Here are 8 point defects in crystals that contain cadmium, each with its substitution energy and distance to the site's neighbours. The numbers come from calculations with PBEsol, run in the unnamed plane-wave code.

```
crystal     crystal structure                      defect  substitution energy (eV)  mean distance to neighbours (Å)
Cd2SeS                  P-4m2   P-doped, cell of 32 atoms                       2.1                           2.4780
Zn5CdTe5S                P3m1  In-doped, cell of 48 atoms                       0.8                           2.8411
Cd3SeS2                    Cm  Te-doped, cell of 36 atoms                       0.6                           2.7552
Cd2Si2As3P                 C2  Ge-doped, cell of 32 atoms                       1.3                           2.4821
Cd4Te3Se                   Pm  Ga-doped, cell of 32 atoms                       0.9                           2.6767
Ga4CdO7                  C2/c  Ni-doped, cell of 24 atoms                       4.0                           1.8482
Cd2AsBr                  P3m1  Sb-doped, cell of 36 atoms                       1.0                           2.6185
CdO                 rock salt  As-doped, cell of 32 atoms                       4.3                           2.5557
```

In most cases, the crystals with the larger distance to the site's neighbours show the lower substitution energy. As-doped CdO and P-doped Cd2SeS break the pattern. The distance to the site's neighbours of As-doped CdO, 2.5557 Å, is larger than the 2.4780 Å of P-doped Cd2SeS. Even so, its substitution energy is higher: 4.3 eV against 2.1 eV.

The defects carry no charge. Their energies refer to atoms exchanged with the pure elements.